We calculated the in-plane Young's modulus and energy above the bulk for 9 single layers that contain tellurium and collected the results in the table below. The method was LDA, and the program was SIESTA 5.4.2.

```
crystal   in-plane Young's modulus (N/m)  energy above the bulk (J/m²)
GaTe                                  62                          0.19
InTe                                  47                          0.23
WTeSe                                112                          0.31
MoTe2                                 89                          0.33
Bi2Te2Se                              58                          0.36
WTe2                                  96                          0.37
Bi2Te3                                55                          0.39
Sb2Te2Se                              62                          0.40
Sb2Te3                                61                          0.41
```

In this set of crystals, the in-plane Young's modulus told us little about the energy above the bulk. We saw no clear pattern between them. With an in-plane Young's modulus of 62 N/m, GaTe was almost level with Sb2Te3 at 61 N/m. The energy above the bulk, however, was 0.19 J/m² for GaTe and 0.41 J/m² for Sb2Te3. The energy above the bulk was highest for Sb2Te3 at 0.41 J/m² and lowest for GaTe at 0.19 J/m².